Table of crystals of three elements with their mean nearest-neighbour distance and Fermi velocity

Calculations with optB86b-vdW, run in VASP, provide the mean nearest-neighbour distance and Fermi velocity of the 7 crystals of three elements in the table below.

\begin{tabular}{lrr}
\hline
crystal & mean nearest-neighbour distance (Å) & mean Fermi velocity (×10⁵ m/s) \\
\hline
ZrTaC2 (R-3m) & 2.27 & 7.1 \\
AlMoN2 (P-3m1) & 2.06 & 6.1 \\
NbMoN2 (P-3m1) & 2.19 & 5.9 \\
TaVC2 (P4/mmm) & 2.16 & 5.1 \\
CoPtW2 (Pmm2) & 2.69 & 4.4 \\
YHF (half-Heusler) & 2.33 & 4.4 \\
HfTeSe (P3m1) & 2.74 & 3.9 \\
\hline
\end{tabular}

- As a rule, the mean nearest-neighbour distance is smaller where the Fermi velocity is higher.
- Compare ZrTaC2 with TaVC2: the Fermi velocity is 7.1 ×10⁵ m/s for ZrTaC2 and 5.1 ×10⁵ m/s for TaVC2, while the mean nearest-neighbour distance is 2.27 Å and 2.16 Å. So the crystal with the higher Fermi velocity here has the larger mean nearest-neighbour distance.
- Of all entries, HfTeSe has the largest mean nearest-neighbour distance, at 2.74 Å, and AlMoN2 the smallest mean nearest-neighbour distance, at 2.06 Å.